The electron affinity, minimum direct gap and ionisation energy shown here were obtained from LDA calculations in GPAW for 10 sheets that contain tellurium. For the geometry, structures that had previously been relaxed with r2SCAN+rVV10 were used.

| crystal | form | electron affinity (eV) | minimum direct gap (eV) | ionisation energy (eV) |
|---|---|---|---|---|
| PbPTe3 | 2 layers | 4.4 | 1.1 | 5.334 |
| SnBiSbTe4 | single layer | 4.6 | 0.8 | 5.208 |
| WMoTe4 | 3 layers | 4.0 | 1.0 | 5.088 |
| Sb4Te3Se3 | 2 layers | 4.8 | 0.4 | 5.012 |
| GeBiSbTe4 | 2 layers | 4.5 | 0.5 | 5.000 |
| GeSnBi4Te8 | single layer | 4.3 | 1.0 | 4.960 |
| WTe2 | 4 layers | 4.0 | 1.0 | 4.932 |
| GeSnSb4Te8 | 2 layers | 4.3 | 0.4 | 4.703 |
| Ge2TeSe | 2 layers | 3.7 | 0.9 | 4.577 |
| SnTe | 3 layers | 3.8 | 0.6 | 4.361 |

I found that a higher ionisation energy usually went together with a larger electron affinity. PbPTe3 and Sb4Te3Se3 went against this. With 5.334 eV, PbPTe3 had a higher ionisation energy than Sb4Te3Se3, which had 5.012 eV. Even so, the electron affinity of PbPTe3, 4.4 eV, was smaller than that of Sb4Te3Se3, 4.8 eV. The ionisation energy ranged from 4.361 eV for SnTe to 5.334 eV for PbPTe3.